We calculated the Fermi velocity, mean nearest-neighbour distance and formation energy of 9 crystals of space group R3m with PBEsol, using VASP. The table shows the results.

| crystal | mean Fermi velocity (×10⁵ m/s) | mean nearest-neighbour distance (Å) | formation energy (eV/atom) |
|---|---|---|---|
| InBBi2 | 6.8 | 2.53 | 0.5525 |
| V2GeSn | 3.1 | 2.39 | 0.4331 |
| BiSe3 | 6.2 | 2.91 | 0.0719 |
| CuPS2 | 2.7 | 2.19 | -0.0626 |
| WMoN | 4.1 | 2.14 | -0.3191 |
| VWCN | 4.6 | 2.06 | -0.4450 |
| NbVSiC | 3.4 | 2.20 | -0.4749 |
| ZrVCN | 4.1 | 2.14 | -1.0902 |
| MgCuO2 | 1.9 | 1.94 | -1.5339 |

The formation energy of InBBi2, 0.5525 eV/atom, is the highest value in the table, and that of MgCuO2, -1.5339 eV/atom, is the lowest. As a tendency, the mean nearest-neighbour distance increases with the formation energy, so crystals with a higher formation energy mostly show a larger mean nearest-neighbour distance. WMoN and NbVSiC break the pattern. The formation energy is -0.3191 eV/atom for WMoN and -0.4749 eV/atom for NbVSiC, yet the mean nearest-neighbour distance of WMoN, 2.14 Å, is smaller than the 2.20 Å of NbVSiC.

These calculations do not show whether all of these crystals can be made, and some of them exist only on paper.